Films that contain iodine: surface energy and mean nearest-neighbour distance

We ran PET-MAD-S 1.6+D3(BJ) in UPET 0.3.1 on 7 films that contain iodine. What came out is the surface energy and mean nearest-neighbour distance you see in the table.

```
crystal           crystal structure    film  surface energy (J/m²)  mean nearest-neighbour distance (Å)
SrCaSbI(110)                 P4/mmm   6.6 Å                   0.35                                3.172
Cs2SnI6(111)                  Fm-3m   6.7 Å                   0.14                                3.113
LiI(110)                  rock salt   8.4 Å                   0.31                                2.773
ZnCdSb3I(010)                    Cc  10.0 Å                   0.71                                2.734
Ag2IBr(11-20)                   R3m   8.9 Å                   0.17                                2.703
CuI(110)                zinc blende   8.4 Å                   0.30                                2.542
Na3Li3I2Cl4(110)               P2/m   6.9 Å                   0.29                                2.478
```

Sort by the surface energy and look at the mean nearest-neighbour distance. It jumps around. No clear relation. Which crystal has the highest surface energy? That's ZnCdSb3I(010), at 0.71 J/m². The lowest belongs to Cs2SnI6(111), at 0.14 J/m².